We calculated change in volume per atom, maximum gap near the Fermi level and distance to the site's neighbours for 10 point defects in crystals that contain gallium with PBEsol. GPAW was used for all runs. The results are listed below.

```
crystal      crystal structure                      defect  change in volume (%)  max. gap near the Fermi level (eV)  mean distance to neighbours (Å)
LiGaSe2                  P-4m2  Cd-doped, cell of 32 atoms                 2.429                                 1.1                           2.6179
LiGa2CuSe4                 I-4  Si-doped, cell of 32 atoms                 0.476                                 0.7                           2.4361
SrGa2As2                  P2/m                    6.25% Zn                -0.254                                 0.2                           2.4758
Al3Ga2InAs6                 Pm  Zn-doped, cell of 24 atoms                -0.509                                 0.8                           2.4467
Al2GaAs3                  P3m1                      25% Si                -0.277                                 0.7                           2.4071
Ga2CdSe4                   I-4  Zn-doped, cell of 35 atoms                -0.844                                 1.3                           2.4477
Ga2HgTe4                   I-4  Ge-doped, cell of 35 atoms                 0.348                                 0.5                           2.6942
Ga2GeS                   I-42d  As-doped, cell of 32 atoms                 0.850                                 0.5                           2.4785
VGaC2                      R3m   W-doped, cell of 28 atoms                 1.000                                 0.6                           1.9700
GaAs               zinc blende                    6.25% Si                -0.230                                 0.4                           2.3974
```

In this table the maximum gap near the Fermi level and the change in volume per atom show no clear relation. The maximum gap near the Fermi level ranges from 0.2 eV for SrGa2As2 with 6.25% Zn to 1.3 eV for Zn-doped Ga2CdSe4.